Computed substitution energy and change in volume per atom of sodium-doped crystals

We run MACE 0.3.16 with MACE-MPA-0 on 10 sodium-doped crystals and report their calculated substitution energy and change in volume per atom in the table.

| crystal | crystal structure | defect | substitution energy (eV) | change in volume (%) |
|---|---|---|---|---|
| HfTiN2 | P4/mmm | Na-doped, cell of 32 atoms | 2.614 | -0.422 |
| PbF2 | fluorite | Na-doped, cell of 24 atoms | 0.115 | -2.854 |
| In | bcc | Na-doped, cell of 32 atoms | -0.362 | -0.102 |
| HfTiBN | R3m | Na-doped, cell of 28 atoms | 4.726 | 0.728 |
| Pb5Te3Se2 | R-3m | Na-doped, cell of 30 atoms | -0.753 | -1.076 |
| MoN | P6_3mc | Na-doped, cell of 32 atoms | 1.205 | 1.139 |
| TiAl3 | I4/mmm | Na-doped, cell of 32 atoms | 2.339 | 1.745 |
| CdAs2 | I4_122 | Na-doped, cell of 24 atoms | -0.576 | 1.256 |
| Ta | bcc | Na-doped, cell of 32 atoms | 2.991 | -0.194 |
| RbH | rock salt | Na-doped, cell of 54 atoms | 0.374 | -1.580 |

We find no clear link between the change in volume per atom and the substitution energy in this set. The energies given are for neutral defects and for exchange of atoms with the pure elements.